# Computed maximum gap near the Fermi level and defect formation energy of selected point defects in crystals that contain lead

We calculated the maximum gap near the Fermi level and defect formation energy of 15 point defects in crystals that contain lead with PBEsol, using VASP 6.6.1. The results are collected in the table.

```
crystal,crystal structure,defect,max. gap near the Fermi level (eV),defect formation energy (eV)
GaPbBO4,Pnma,"Ga vacancy, cell of 27 atoms",2.805,9.4
HfTiPb2O6,Pmm2,"Pb interstitial, cell of 31 atoms",1.091,6.6
CaHf2PbO6,Imm2,"O vacancy (site 1 of 3), cell of 39 atoms",1.880,6.1
TaAlPb2O6,Pmm2,"O vacancy (site 4 of 5), cell of 39 atoms",1.079,5.7
ZrTiPb2O6,Amm2,"O vacancy (next to 2 Zr), cell of 29 atoms",0.922,5.1
ZrTi2Pb3O9,P4mm,"O vacancy (site 2 of 6), cell of 29 atoms",1.533,5.1
SrTi2PbO6,Amm2,"O vacancy (site 2 of 4), cell of 29 atoms",1.462,4.8
Si3PbC4,Pmm2,"Cu interstitial, cell of 33 atoms",0.904,4.2
Sn3PbO4,–,"Sn vacancy (site 1 of 2), sheet, cell of 31 atoms",2.089,3.0
TiSnPb2O6,P4mm,"Pb-on-Sn antisite, cell of 40 atoms",1.827,2.9
ZnPbO2,P4/nmm,"Pb-on-Zn antisite, cell of 32 atoms",1.093,1.3
PbTe,rock salt,"H interstitial, cell of 33 atoms",0.410,1.3
Pb2BrClF2,P4mm,"O interstitial, cell of 25 atoms",2.604,0.9
PbClF,Pmmn,"F interstitial, −2% biaxial strain in the (100) plane, cell of 25 atoms",2.740,0.2
SnPbTeSe,R3m,"Pb-on-Sn antisite, cell of 28 atoms",0.238,-0.2
```

Sorting the crystals by defect formation energy does not bring the maximum gap near the Fermi level into any recognisable order. The largest maximum gap near the Fermi level in the table belongs to the Ga vacancy in GaPbBO4, at 2.805 eV. The smallest belongs to the Pb-on-Sn antisite in SnPbTeSe, at 0.238 eV.

The defects are neutral, and their energies are for atoms exchanged with the pure elements.